The values in the table are not measured but calculated: ionisation energy and electron affinity for 10 films with (110) faces that contain oxygen, obtained with HSE06@PBE in GPAW. The crystal structures used here had been relaxed beforehand with PBE.

```
crystal        crystal structure                    film  ionisation energy (eV)  electron affinity (eV)
BaSrO2(110)               P4/mmm                  13.6 Å                   4.258                     1.0
Li2O(110)           antifluorite                  14.7 Å                   6.156                     1.3
ZrHfO4(110)               I4_1/a                   7.2 Å                   7.165                     1.7
Y2Si2O7(110)                   –  11 Å, O at the surface                   7.633                     1.8
CaSO4(110)                 F-43m                   6.0 Å                   8.757                     1.9
Ta2O5(110)                  Cmmm                   7.4 Å                   7.920                     3.3
TaBiO4(110)             I4_1/amd                  10.6 Å                   8.395                     4.0
Mg2As2O7(110)               C2/m                  15.5 Å                   9.028                     4.0
ZnO(110)             zinc blende                   8.2 Å                   7.490                     4.7
In2Ge2O7(110)               C2/m                  15.9 Å                   8.793                     5.6
```

Looking down the electron affinity column, the largest value belongs to In2Ge2O7(110) (5.6 eV) and the smallest to BaSrO2(110) (1.0 eV). If we order the crystals by electron affinity, the ionisation energy mostly increases along the list as well. Not every pair follows this. Although ZnO(110) has a larger electron affinity than CaSO4(110) (4.7 eV against 1.9 eV), its ionisation energy is lower (7.490 eV against 8.757 eV).